### The volume per atom and formation energy of crystals that contain tellurium from calculation

This table covers 10 crystals that contain tellurium. For each of them it gives the volume per atom and formation energy. The values come from WC calculations run in GPAW 26.7.0.

```
crystal     structure  volume per atom (Å³)  formation energy (eV/atom)
Ag4TeSe2S3       C2/m                 19.51                       −0.04
In2CdTe4          I-4                 34.19                       −0.32
Cd2TeS         Pmn2_1                 28.90                       −0.48
Cu2Ag2TeSe       P4mm                 18.21                       −0.01
Cd4TeSeS2          Pm                 27.58                       −0.53
PbTe        CsCl type                 29.86                       −0.18
Ga2TeSe2       I4_1md                 28.35                       −0.47
CdTe         wurtzite                 33.94                       −0.38
NaGa2TlTe4       I422                 28.44                       −0.46
GaTlTe2        I4/mcm                 29.32                       −0.33
```

No crystal in the table exceeds the volume per atom of In2CdTe4, which is 34.19 Å³. None falls below that of Cu2Ag2TeSe, which is 18.21 Å³. The volumes per atom and the formation energies of these crystals appear unrelated. Split the table into the 4 crystals that contain selenium and the others. The mean volume per atom is 23.41 Å³ in the first group. It is 30.77 Å³ in the second.